This table holds calculated transverse speed of sound and longitudinal speed of sound for 13 crystals of three elements. The method was PBE+D3, and the program was SIESTA.

| crystal | structure | transverse speed of sound (km/s) | longitudinal speed of sound (km/s) |
|---|---|---|---|
| Cs2GeF6 | Fm-3m | 1.13 | 2.36 |
| Ga2CdTe4 | I-4 | 1.68 | 2.98 |
| Rb4ClF3 | Pm-3m | 1.74 | 3.19 |
| Ga2CdSe4 | I-4 | 1.91 | 3.47 |
| Cd2SeS | R3m | 1.69 | 3.85 |
| Ga2CdS4 | I-4 | 2.35 | 4.25 |
| ZnSnAs2 | I-42d | 2.44 | 4.37 |
| Ga3SbAs2 | I-4m2 | 2.63 | 4.51 |
| ZnGeAs2 | I-42d | 2.71 | 4.83 |
| RbCaF3 | cubic perovskite | 3.01 | 5.31 |
| Mg2SeS | R3m | 2.53 | 5.33 |
| RbMgF3 | cubic perovskite | 3.33 | 5.60 |
| SiCO4 | C222_1 | 4.57 | 7.09 |

The longitudinal speed of sound is highest for SiCO4 and lowest for Cs2GeF6. Where the transverse speed of sound is higher, the longitudinal speed of sound is mostly higher too. ZnGeAs2 and Mg2SeS go against this tendency. The transverse speed of sound of ZnGeAs2 is 2.71 km/s and that of Mg2SeS is 2.53 km/s, but the longitudinal speed of sound of ZnGeAs2, 4.83 km/s, is lower than that of Mg2SeS, 5.33 km/s. For Ga2CdS4 4.25 km/s, Ga2CdSe4 3.47 km/s, Ga2CdTe4 2.98 km/s, which differ only in one element from the same group, the longitudinal speed of sound falls steadily.